# Point defects in crystals that contain tin and their calculated distance to the site's neighbours and change in volume per atom

The following table gives the calculated distance to the site's neighbours and change in volume per atom for each of 16 point defects in crystals that contain tin. All values were obtained with r2SCAN in GPAW.

```
crystal    crystal structure                      defect  mean distance to neighbours (Å)  change in volume (%)
Si2Ge3Sn              Pmn2_1                    8.33% Sb                           2.6170                  2.49
SiGe2Sn                 Pmm2                    16.7% As                           2.4975                  1.52
PtSnSe4                 Imma  In-doped, cell of 24 atoms                           2.7575                  1.46
Si4SnC5                 P3m1                    8.33% Ga                           2.0546                  1.10
GeSn                    P3m1                      25% Sc                           2.6903                  0.77
Zn2SiSnN4                 Pc                      25% Al                           1.8945                  0.73
ZnSnAs2                I-42d                     12.5% S                           2.5459                  0.40
SiGe5Sn2                P3m1                    12.5% In                           2.5658                 -0.20
Si2GeSn                  R3m  Mg-doped, cell of 28 atoms                           2.5523                 -0.43
ZnSnAsP                 Pmm2                      25% Si                           2.4839                 -0.47
SnS2                   Fd-3m  Ti-doped, cell of 24 atoms                           2.4749                 -1.67
AgSnSe2                 R-3m                      25% Ti                           2.6569                 -1.80
GeSnTeS                  R3m                       25% P                           2.8268                 -2.80
Si3Sn                    R3m                      25% As                           2.4804                 -2.83
SiGeSn                  P3m1                       25% B                           2.2979                 -5.59
Si3Sn5                    Cm                       20% C                           2.3223                -16.71
```

For these crystals, knowing the distance to the site's neighbours tells us little about the change in volume per atom. A comparison of SiGeSn with 25% B and Si3Sn5 with 20% C is instructive. Their distances to the site's neighbours nearly coincide, at 2.2979 Å and 2.3223 Å, while their changes in volume per atom are -5.59 % and -16.71 %. The distance to the site's neighbours ranges from 1.8945 Å for Zn2SiSnN4 with 25% Al to 2.8268 Å for GeSnTeS with 25% P. Averaged over the 9 crystals that contain silicon, the distance to the site's neighbours is 2.3647 Å. For the remaining crystals the mean is 2.6337 Å.